### Calculated mean nearest-neighbour distance, density and net spin moment per atom of crystals of three elements

Each of the 12 crystals of three elements in the table was calculated with r2SCAN+rVV10 using the unnamed plane-wave code, and the columns give their mean nearest-neighbour distance, density and net spin moment per atom.

```
crystal,structure,mean nearest-neighbour distance (Å),density (g/cm³),net moment per atom (μB)
Fe2CoO4,spinel,1.98,5.208,1.857
SrCo3O4,Pm-3m,2.25,6.009,1.125
ThFe2H2,P6/mmm,2.02,9.580,0.870
ZnCr2S4,spinel,2.34,3.993,0.857
CoNi2O4,spinel,1.91,5.958,0.714
Ni3SO6,R3,1.78,5.620,0.600
Co2As2O7,C2/m,1.76,4.866,0.545
TiFeCl6,R3,2.38,2.876,0.500
Al2CoO4,spinel,1.92,4.459,0.429
Rb3Mo2Cl9,P6_3/mmc,2.63,3.445,0.286
TiTaO4,I4_1md,1.97,7.204,0.167
VSnTe4,P2/m,2.77,6.482,0.000
```

Of the crystals listed, Fe2CoO4 has the largest net spin moment per atom, 1.857 μB, and VSnTe4 the smallest, 0.000 μB. Between the net spin moment per atom and the mean nearest-neighbour distance there is no clear relation in this table. Taking the 3 crystals that contain iron as one group and the rest as another, the mean net spin moment per atom comes to 1.076 μB and 0.525 μB.